## The band gaps of crystals of space group I-4

Below, the band gaps of 10 crystals of space group I-4 are shown. These values were obtained from r2SCAN calculations in VASP. The crystal structures were relaxed beforehand with PBE. This is a different method. The mean atomic mass is fixed by the formula. It is not obtained from the calculations.

```
crystal    mean atomic mass (u)  band gap (eV)
ZrHfV4H8                  34.40          0.000
LiAlSn2P4                 49.40          1.450
VAlSn2O8                  36.94          1.765
AlGaAg2S4                 55.09          1.806
Ga2HgS4                   66.90          1.891
CaMgWMoO8                 39.35          3.535
ScZr2TaO8                 44.70          4.068
Si5GeN8                   23.22          4.092
SrCaW2O8                  51.95          4.666
BAsO4                     24.95          4.916
```

The band gap ranges from 0.000 eV for ZrHfV4H8 to 4.916 eV for BAsO4. A clear link between band gap and mean atomic mass is not seen here. Compare ScZr2TaO8 and Si5GeN8. Their band gap is close (4.068 eV, 4.092 eV). Their mean atomic mass clearly differs (44.70 u, 23.22 u).